# Crystals of space group Pmc2_1: lattice parameter c, maximum zone-centre phonon frequency without LO shift and lattice thermal conductivity at 300 K

The table below gives the lattice parameter c, maximum zone-centre phonon frequency without LO shift and lattice thermal conductivity at 300 K of 10 crystals of space group Pmc2_1, which I calculated with PBEsol in the unnamed code.

| crystal | c (Å) | max. phonon at Γ, no LO shift (cm⁻¹) | lattice thermal conductivity at 300 K (W/(m K)) |
|---|---|---|---|
| ZnBeTe2 | 6.78 | 474.5 | 17.8 |
| ZnBeS2 | 5.92 | 581.9 | 24.1 |
| MgCdTe2 | 7.47 | 251.6 | 3.9 |
| HfTiO4 | 6.12 | 972.6 | 3.0 |
| ZnBeSe2 | 6.25 | 524.3 | 18.5 |
| ZnCdTe2 | 7.28 | 179.2 | 5.4 |
| MgZnO2 | 5.16 | 544.6 | 29.3 |
| MgZnTe2 | 7.25 | 258.5 | 7.6 |
| HgCdTe2 | 7.54 | 150.5 | 1.5 |
| ZrTiO4 | 6.13 | 965.5 | 3.1 |

Of all entries, HfTiO4 shows the highest maximum zone-centre phonon frequency without LO shift (972.6 cm⁻¹) and HgCdTe2 the lowest (150.5 cm⁻¹). On the whole, the maximum zone-centre phonon frequency without LO shift falls as the lattice parameter c rises, though not for every pair. HfTiO4 and MgZnO2 go against this: HfTiO4 has the larger lattice parameter c of the two (6.12 Å against 5.16 Å), yet its maximum zone-centre phonon frequency without LO shift is higher (972.6 cm⁻¹ against 544.6 cm⁻¹). The series ZnBeS2 581.9 cm⁻¹, ZnBeSe2 524.3 cm⁻¹, ZnBeTe2 474.5 cm⁻¹ changes only one element, down the group, and the maximum zone-centre phonon frequency without LO shift decreases each time.